The data cover 17 crystals of two elements. Their density of states near the Fermi level and Fermi velocity were computed in Elk 10.4.9 at the WC level. Atomic positions and cells were relaxed beforehand with r2SCAN. No calculation was needed for the mean atomic mass. The formula determines it.

```json
[
  {"crystal": "CuPd (CsCl type)", "DOS within 0.2 eV of the Fermi level (states/eV per atom)": 1.01, "mean atomic mass (u)": 85, "mean Fermi velocity (×10⁵ m/s)": 2.992},
  {"crystal": "ZnSe (NiAs type)", "DOS within 0.2 eV of the Fermi level (states/eV per atom)": 0.17, "mean atomic mass (u)": 72, "mean Fermi velocity (×10⁵ m/s)": 3.440},
  {"crystal": "AlIr (CsCl type)", "DOS within 0.2 eV of the Fermi level (states/eV per atom)": 0.32, "mean atomic mass (u)": 110, "mean Fermi velocity (×10⁵ m/s)": 4.056},
  {"crystal": "CdSe (rock salt)", "DOS within 0.2 eV of the Fermi level (states/eV per atom)": 0.33, "mean atomic mass (u)": 96, "mean Fermi velocity (×10⁵ m/s)": 4.080},
  {"crystal": "ZrSi (rock salt)", "DOS within 0.2 eV of the Fermi level (states/eV per atom)": 0.25, "mean atomic mass (u)": 60, "mean Fermi velocity (×10⁵ m/s)": 4.371},
  {"crystal": "AuPd (R-3m)", "DOS within 0.2 eV of the Fermi level (states/eV per atom)": 0.73, "mean atomic mass (u)": 152, "mean Fermi velocity (×10⁵ m/s)": 4.751},
  {"crystal": "HfW (P4/mmm)", "DOS within 0.2 eV of the Fermi level (states/eV per atom)": 1.04, "mean atomic mass (u)": 181, "mean Fermi velocity (×10⁵ m/s)": 4.764},
  {"crystal": "HfW (CsCl type)", "DOS within 0.2 eV of the Fermi level (states/eV per atom)": 1.57, "mean atomic mass (u)": 181, "mean Fermi velocity (×10⁵ m/s)": 5.028},
  {"crystal": "Pt3Re (I4/mmm)", "DOS within 0.2 eV of the Fermi level (states/eV per atom)": 0.66, "mean atomic mass (u)": 193, "mean Fermi velocity (×10⁵ m/s)": 5.141},
  {"crystal": "PdTe (NiAs type)", "DOS within 0.2 eV of the Fermi level (states/eV per atom)": 0.53, "mean atomic mass (u)": 117, "mean Fermi velocity (×10⁵ m/s)": 5.730},
  {"crystal": "AuPt (R-3m)", "DOS within 0.2 eV of the Fermi level (states/eV per atom)": 0.61, "mean atomic mass (u)": 196, "mean Fermi velocity (×10⁵ m/s)": 6.255},
  {"crystal": "LuH2 (fluorite)", "DOS within 0.2 eV of the Fermi level (states/eV per atom)": 0.20, "mean atomic mass (u)": 59, "mean Fermi velocity (×10⁵ m/s)": 7.106},
  {"crystal": "PdTe (zinc blende)", "DOS within 0.2 eV of the Fermi level (states/eV per atom)": 0.82, "mean atomic mass (u)": 117, "mean Fermi velocity (×10⁵ m/s)": 7.271},
  {"crystal": "PdSn (NiAs type)", "DOS within 0.2 eV of the Fermi level (states/eV per atom)": 0.49, "mean atomic mass (u)": 113, "mean Fermi velocity (×10⁵ m/s)": 7.717},
  {"crystal": "WSi2 (P6/mmm)", "DOS within 0.2 eV of the Fermi level (states/eV per atom)": 0.42, "mean atomic mass (u)": 80, "mean Fermi velocity (×10⁵ m/s)": 7.823},
  {"crystal": "PdTe (rock salt)", "DOS within 0.2 eV of the Fermi level (states/eV per atom)": 0.63, "mean atomic mass (u)": 117, "mean Fermi velocity (×10⁵ m/s)": 9.351},
  {"crystal": "Zn2Ge (antifluorite)", "DOS within 0.2 eV of the Fermi level (states/eV per atom)": 0.22, "mean atomic mass (u)": 68, "mean Fermi velocity (×10⁵ m/s)": 10.320}
]
```

The density of states near the Fermi level and the mean atomic mass tend to rise together. Where the density of states near the Fermi level is higher, the mean atomic mass is mostly higher too. CuPd and PdTe (NiAs type) form an exception. The density of states near the Fermi level of CuPd is 1.01 states/eV per atom, against 0.53 states/eV per atom for PdTe (NiAs type). The mean atomic mass of CuPd is 85 u, which is lower than the 117 u of PdTe (NiAs type). The largest value of the density of states near the Fermi level is 1.57 states/eV per atom, for HfW (CsCl type). The smallest is 0.17 states/eV per atom, for ZnSe.